For 8 sheets that contain germanium, the electron affinity, minimum direct gap and ionisation energy given below were calculated with HSE06, using VASP. Structural relaxation preceded these calculations and was performed with rev-vdW-DF2.

| crystal | form | electron affinity (eV) | minimum direct gap (eV) | ionisation energy (eV) |
|---|---|---|---|---|
| Sc2Ge2S5 | 2 layers | 4.80 | 1.42 | 6.222 |
| Sc2Ge2Se5 | 2 layers | 4.73 | 1.27 | 6.000 |
| Ge2BiSbSe5 | parallel, Se over Se | 4.63 | 0.95 | 5.535 |
| La2GeI2 | 3 layers | 4.36 | 0.79 | 5.082 |
| GePbPBr | single layer | 4.29 | 1.52 | 5.518 |
| TiGeO3 | single layer | 3.47 | 3.21 | 6.350 |
| GeS | 4 layers | 3.33 | 1.96 | 5.269 |
| GeC | parallel, C over C | 2.96 | 2.14 | 5.100 |

Of the crystals listed, TiGeO3 has the largest minimum direct gap (3.21 eV) and La2GeI2 the smallest (0.79 eV). Crystals with a larger minimum direct gap generally have a smaller electron affinity. Sc2Ge2S5 and La2GeI2 are one exception. Sc2Ge2S5 has the larger minimum direct gap of the two, 1.42 eV compared with 0.79 eV, while its electron affinity, 4.80 eV, is larger than that of La2GeI2, 4.36 eV.